For each of 7 sheets that contain tin, we calculated the band gap, layer spacing and mean nearest-neighbour distance with rev-vdW-DF2, using Quantum ESPRESSO 7.5.

| crystal | form | band gap (eV) | layer spacing (Å) | mean nearest-neighbour distance (Å) |
|---|---|---|---|---|
| TaSn3Se8 | 2 layers | 0.000 | 6.17 | 2.6346 |
| SnSb2Te4 | 2 layers | 0.361 | 13.86 | 3.0779 |
| SnTeS | turned 180°, Te over S | 0.000 | 7.08 | 2.7524 |
| PtSnS4 | 2 layers | 0.956 | 5.59 | 2.4363 |
| SnBiSbS4 | 2 layers | 0.576 | 12.66 | 2.7857 |
| SnSeS | 4 layers | 0.479 | 5.97 | 2.6572 |
| SnTe | 2 layers | 0.273 | 8.36 | 2.9571 |

Knowing the band gap of a crystal in this set tells us little about its layer spacing. Among the crystals that contain sulfur, 4 in number, the mean band gap is 0.503 eV, against 0.211 eV among the others.